## Table of band gaps for crystals that contain oxygen

For 9 crystals that contain oxygen, the table gives the band gaps as calculated with AM05 in VASP 6.6.1. Structural relaxation had been carried out separately, with PBEsol. The column of mean atomic mass is derived from the formula rather than calculated.

| crystal | mean atomic mass (u) | band gap (eV) |
|---|---|---|
| HfSnPb2O6 (I4mm) | 80.76 | 2.4 |
| Ba2HfPbO6 (I4/m) | 75.63 | 2.2 |
| TaNbO5 (P2/m) | 50.55 | 2.0 |
| AlIn3O6 (Cm) | 46.74 | 1.2 |
| Sr2TiSnO6 (P4/mmm) | 43.78 | 2.9 |
| TaNbV2O8 (C222) | 41.98 | 0.0 |
| Ti2NbWO8 (Pm) | 41.71 | 0.0 |
| HfTi2VO8 (P-1) | 37.76 | 0.0 |
| Fe3O4 (Fd-3m) | 33.08 | 0.0 |

Crystals with a higher mean atomic mass tend to have a larger band gap as well. The tendency does not hold for Ba2HfPbO6 and Sr2TiSnO6: the mean atomic mass of Ba2HfPbO6 is higher (75.63 u against 43.78 u), but its band gap, 2.2 eV, is smaller than that of Sr2TiSnO6, 2.9 eV.

AM05 usually gives band gaps smaller than those measured.